**Computed longitudinal speed of sound and bulk modulus for a set of crystals that contain hafnium**

The following table collects longitudinal speed of sound and bulk modulus for 7 crystals that contain hafnium. These are calculated values, obtained with SevenNet-0 using SevenNet.

\begin{tabular}{lrrr}
\hline
crystal & structure & longitudinal speed of sound (km/s) & bulk modulus (GPa) \\
\hline
Zr6Hf4VAlN12 & C2 & 6.5 & 258 \\
ZrHfTiGeO8 & I-4 & 6.4 & 203 \\
ZrHfS2O2 & Cmmm & 5.8 & 128 \\
HfTiPb2O6 & Fm-3m & 5.2 & 169 \\
ZrHfGe2O8 & Pm & 5.0 & 97 \\
Hf3AlC & Pm-3m & 4.2 & 130 \\
Li6Hf2Se7 & C2/c & 3.6 & 37 \\
\hline
\end{tabular}

Among the crystals in the table, Zr6Hf4VAlN12 has the highest bulk modulus (258 GPa), and Li6Hf2Se7 has the lowest bulk modulus (37 GPa). Crystals with a higher bulk modulus tend to have a higher longitudinal speed of sound as well.

An exception is HfTiPb2O6. Its bulk modulus (169 GPa) is higher than that of ZrHfS2O2 (128 GPa), while its longitudinal speed of sound (5.2 km/s) is lower than that of ZrHfS2O2 (5.8 km/s). The bulk modulus is almost the same for ZrHfS2O2 and Hf3AlC, at 128 GPa and 130 GPa. Their longitudinal speeds of sound, 5.8 km/s and 4.2 km/s, differ clearly. It should be kept in mind that these calculations say nothing about whether every crystal here can be made. Some are known only as calculated structures.